Summary of lattice parameter c, lattice parameter b and mean nearest-neighbour distance for crystals of space group P1 that contain selenium

Below are the lattice parameter c, lattice parameter b and mean nearest-neighbour distance of 7 crystals of space group P1 that contain selenium, as calculated using HSE06+D3 in VASP 6.6.1. Mean atomic masses are taken from the formulae rather than from the calculations.

```json
[
  {"crystal": "AlIn2Se3", "c (Å)": 8.8255, "b (Å)": 6.7936, "mean atomic mass (u)": 82.26, "mean nearest-neighbour distance (Å)": 2.4920},
  {"crystal": "AlIn3Se4", "c (Å)": 8.8488, "b (Å)": 7.8970, "mean atomic mass (u)": 85.92, "mean nearest-neighbour distance (Å)": 2.5223},
  {"crystal": "P4SeS5", "c (Å)": 10.7188, "b (Å)": 10.1025, "mean atomic mass (u)": 36.32, "mean nearest-neighbour distance (Å)": 2.1267},
  {"crystal": "P8Se11S", "c (Å)": 11.2405, "b (Å)": 10.2633, "mean atomic mass (u)": 57.43, "mean nearest-neighbour distance (Å)": 2.2465},
  {"crystal": "Bi3Sb3Te3Se4S2", "c (Å)": 10.2310, "b (Å)": 7.1499, "mean atomic mass (u)": 117.00, "mean nearest-neighbour distance (Å)": 2.7766},
  {"crystal": "BiSb5Te3Se4S2", "c (Å)": 10.2460, "b (Å)": 7.0773, "mean atomic mass (u)": 105.37, "mean nearest-neighbour distance (Å)": 2.7181},
  {"crystal": "ZrSeS", "c (Å)": 7.1916, "b (Å)": 6.4339, "mean atomic mass (u)": 67.42, "mean nearest-neighbour distance (Å)": 2.5946}
]
```

On the whole, crystals with a larger lattice parameter b also have a larger lattice parameter c. This does not hold for every pair. AlIn3Se4 has the larger lattice parameter b (7.8970 Å against 7.0773 Å for BiSb5Te3Se4S2), yet its lattice parameter c is smaller: 8.8488 Å against 10.2460 Å. P8Se11S shows the largest lattice parameter c in the table, at 11.2405 Å, whilst ZrSeS shows the smallest, at 7.1916 Å.